Notes on crystals of space group R3: elastic constant C44, shear modulus, refractive index and elastic constant C12

Here are 14 crystals of space group R3. For each one we give the elastic constant C44, shear modulus, refractive index and elastic constant C12, calculated with PBEsol in VASP.

| crystal | C44 (GPa) | shear modulus (GPa) | long-wavelength refractive index | C12 (GPa) |
|---|---|---|---|---|
| Li2NbBiO6 | 17 | 28.8 | 2.36 | 83.23 |
| NaSn2BiO6 | 66 | 63.7 | 2.26 | 108.50 |
| Mg2HfSnO6 | 98 | 93.4 | 2.01 | 121.67 |
| Al3BiO6 | 83 | 96.7 | 2.19 | 145.17 |
| Lu2GaInO6 | 66 | 68.6 | 2.14 | 145.51 |
| Sc2AlBiO6 | 77 | 77.1 | 2.34 | 146.41 |
| Y3AlO6 | 75 | 70.7 | 2.05 | 148.01 |
| LuYAl2O6 | 80 | 83.1 | 2.00 | 153.66 |
| Lu2ScAlO6 | 85 | 81.8 | 2.09 | 155.23 |
| YAlGaInO6 | 78 | 82.9 | 2.10 | 160.82 |
| Y2AlGaO6 | 88 | 86.4 | 2.09 | 163.65 |
| Hf2ZnCdO6 | 29 | 45.3 | 2.17 | 164.87 |
| ScAl3O6 | 117 | 120.0 | 1.94 | 171.92 |
| HfZn2SiO6 | 110 | 109.0 | 2.12 | 176.91 |

Compare the refractive index with the elastic constant C44. On the whole, a higher refractive index comes with a lower elastic constant C44. Take HfZn2SiO6 and LuYAl2O6. The refractive index of HfZn2SiO6 is higher, 2.12 against 2.00. But its elastic constant C44 is higher, 110 GPa against 80 GPa. Al3BiO6 against Y3AlO6 breaks the tendency too. The refractive index is 2.19 for Al3BiO6 and 2.05 for Y3AlO6, so Al3BiO6 has the higher refractive index. Even so, Al3BiO6 has the higher elastic constant C44, with 83 GPa against 75 GPa. Among the crystals that contain bismuth, 4 in all, the mean refractive index is 2.29. Among the others it is 2.07.